The table below lists the elastic constant C44, elastic constant C33 and minimum optical phonon frequency of 14 crystals that contain tin, calculated with PBEsol in VASP.

```
crystal            C44 (GPa)  C33 (GPa)  min. optical phonon at Γ (cm⁻¹)
BaSnS2 (R-3m)             41         78                               40
GeSnS2 (P4/mmm)           24        171                             −154
Si5GeSn2 (P-42m)          56        119                               68
Si7Ge8Sn (P-4m2)          63        129                               41
SrAlSn (P6_3/mmc)         38         50                               44
Ce2SnO6 (P-3m1)          102        247                               98
CdSn2Te2Se (P3m1)         26         68                               56
CuPdSn2 (P-3m1)           62        169                              119
Mg4GeSn (P4/mmm)          35         91                               84
SnPb2S3 (I4/mmm)          19        150                              −45
InAgSn (P3m1)             28        109                               61
AgPd2Sn2 (P3m1)           30        184                               79
BaSnF6 (R-3m)             17        112                              −50
IrSnO4 (I4_1md)           90        478                              110
```

The minimum optical phonon frequency ranged from −154 cm⁻¹ for GeSnS2 to 119 cm⁻¹ for CuPdSn2. A higher minimum optical phonon frequency mostly went together with a higher elastic constant C44. Mg4GeSn and Si7Ge8Sn went against this trend. Mg4GeSn had the higher minimum optical phonon frequency of the two (84 cm⁻¹ against 41 cm⁻¹), yet its elastic constant C44 was lower: 35 GPa against 63 GPa. Averaged over the 3 crystals that contain sulfur, the minimum optical phonon frequency was −53 cm⁻¹. For the rest it was 65 cm⁻¹.

In the phonon table, imaginary frequencies were recorded as negative values. Any such value indicated that the structure was not stable in the form calculated.